This table contains 10 crystals of space group P31m. Their formation energy and band gap were not taken from experiment but calculated with PBE in Quantum ESPRESSO. Unlike the other columns, the mean atomic mass is determined by the composition alone and does not come from the calculations.

| crystal | formation energy (eV/atom) | band gap (eV) | mean atomic mass (u) |
|---|---|---|---|
| AlB5N6 | -1.095 | 5.21 | 14 |
| B6P5N | -0.375 | 0.90 | 19 |
| Li3Al2GaO6 | -2.261 | 1.41 | 20 |
| Li4CS6O | -0.447 | 0.00 | 21 |
| MgZn2Si3N6 | -0.589 | 0.92 | 27 |
| B6Sb3AsP2 | 0.180 | 0.30 | 47 |
| TaVN2 | -1.082 | 0.00 | 65 |
| Ga5InAs3P3 | -0.328 | 0.36 | 65 |
| PdSiGe | -0.094 | 0.00 | 69 |
| Cd2BiAsSe6 | -0.176 | 0.00 | 98 |

A tendency is seen for the mean atomic mass to be lower where the band gap is larger. Against this tendency, the mean atomic mass of Ga5InAs3P3 (65 u) is higher than that of Li4CS6O (21 u), even though the band gap of Ga5InAs3P3 (0.36 eV) is larger than that of Li4CS6O (0.00 eV). Calculations like these leave open whether all of the crystals can be made, and some of them exist only on paper.